# Computed density of states near the Fermi level and substitution energy for point defects in crystals that contain zirconium

In the following table, 7 point defects in crystals that contain zirconium are compared by their density of states near the Fermi level and substitution energy, as calculated with PBEsol in GPAW.

```
crystal   crystal structure                                                              defect  DOS within 0.4 eV of the Fermi level (states/eV per atom)  substitution energy (eV)
ZrC               rock salt                                           Y-doped, cell of 32 atoms                                                       0.17                      1.79
Zr2HfCN2               P3m1                                          Sn-doped, cell of 24 atoms                                                       0.30                      6.11
Zr3O                 P6_322                                           N-doped, cell of 24 atoms                                                       0.71                      1.74
Zr2Cu                I4/mmm                                          Zn-doped, cell of 27 atoms                                                       0.73                     -0.06
Zr3Tl                 Pm-3n                                          Bi-doped, cell of 32 atoms                                                       1.05                     -0.16
ZrHf                WC type  Nb-doped, −3% biaxial strain in the (0001) plane, cell of 36 atoms                                                       1.14                      0.46
ZrV2            cubic Laves                                          Ta-doped, cell of 24 atoms                                                       1.71                     -0.29
```

A higher density of states near the Fermi level tends to go with a lower substitution energy, although the relation is not strict. Compared with Y-doped ZrC, Sn-doped Zr2HfCN2 has a higher density of states near the Fermi level (0.30 states/eV per atom versus 0.17 states/eV per atom) but a higher substitution energy (6.11 eV versus 1.79 eV), contrary to the general pattern. The highest substitution energy belongs to Sn-doped Zr2HfCN2 (6.11 eV), the lowest to Ta-doped ZrV2 (-0.29 eV).